## Volume per atom, density and density of states near the Fermi level of crystals of space group Pmm2

For 11 crystals of space group Pmm2 I computed the volume per atom, density and density of states near the Fermi level using PBE as implemented in VASP. The values are collected below. Unlike the other columns, the mean atomic mass needs no calculation, since the formula fixes it. With PBE, volumes usually come out slightly larger than measured, which makes the densities slightly too low.

```
crystal     volume per atom (Å³)  mean atomic mass (u)  density (g/cm³)  DOS within 0.2 eV of the Fermi level (states/eV per atom)
Ta5NbPtIr                  17.34                173.12             16.6                                                       0.73
Cu3Pt3SnSb                 16.01                127.04             13.2                                                       0.47
Ag5PdSn2                   18.80                110.40              9.8                                                       0.30
Ag3Sb                      20.14                111.34              9.2                                                       0.29
NbCo2Ni                    12.51                 67.37              8.9                                                       0.91
TiRuBi2O6                  13.23                 66.29              8.3                                                       0.35
ZrTiTa2Si4                 16.20                 76.67              7.9                                                       0.53
ZrHfMo2Si4                 16.61                 71.74              7.2                                                       0.60
Ti2Mo2CN3                   9.98                 42.71              7.1                                                       0.57
Zr3HfSi4                   18.18                 70.56              6.4                                                       0.42
CrMoO6                     15.28                 30.49              3.3                                                       0.18
```

Of all entries, Ta5NbPtIr comes out with the highest density (16.6 g/cm³), while CrMoO6 has the lowest (3.3 g/cm³). As a rule, a higher mean atomic mass goes with a higher density in this table.

ZrTiTa2Si4 does not fit this: its mean atomic mass is higher than that of NbCo2Ni (76.67 u against 67.37 u), yet its density is lower (7.9 g/cm³ against 8.9 g/cm³). ZrTiTa2Si4 is less dense than NbCo2Ni despite its heavier atoms, because each atom occupies more volume (16.20 Å³ against 12.51 Å³). ZrHfMo2Si4 and TiRuBi2O6 are another exception: ZrHfMo2Si4 has the higher mean atomic mass (71.74 u against 66.29 u), yet its density is lower (7.2 g/cm³ against 8.3 g/cm³). Its heavier atoms would make ZrHfMo2Si4 denser than TiRuBi2O6, but the larger volume per atom of ZrHfMo2Si4, 16.61 Å³ against 13.23 Å³, reverses this. Averaged over the 3 crystals that contain molybdenum, the density is 5.9 g/cm³. For the rest it is 10.0 g/cm³.